## Calculated distance to the site's neighbours and change in volume per atom of point defects in crystals that contain tellurium

For 12 point defects in crystals that contain tellurium, the distance to the site's neighbours and change in volume per atom were calculated with PBE using SIESTA. The results are given below.

```
crystal	crystal structure	defect	mean distance to neighbours (Å)	change in volume (%)
Li2Te	antifluorite	25% As	2.67	-5.6
Na2Te	Pnma	As-doped, cell of 24 atoms	3.18	-1.7
SnPbTe2	R-3m	25% Sb	3.22	-1.2
ZnTe	I-4m2	12.5% Cl, +1.2% biaxial strain in the (001) plane	2.63	-0.5
Na2Ag2TeSe	P4mm	As-doped, cell of 24 atoms	2.96	0.0
HgTe	P3_121	Bi-doped, cell of 24 atoms	2.97	0.0
Cd5TeSe2S2	I-4m2	10% Ga	2.70	0.1
Cd5HgTe3S3	P3m1	11.1% Bi	2.86	0.3
K2Te	Immm	Bi-doped, +1% biaxial strain in the (110) plane, cell of 24 atoms	3.65	0.8
MnTe2	Pa-3	6.25% Bi	2.88	1.3
Cd3TeSeS	P3m1	16.7% I	3.10	3.1
Zn5TeSe4	I-4m2	10% Sb	2.96	4.3
```

Bi-doped K2Te shows the largest distance to the site's neighbours, 3.65 Å, while ZnTe with 12.5% Cl shows the smallest distance to the site's neighbours, 2.63 Å. In these data, the change in volume per atom gives no clear indication of the distance to the site's neighbours.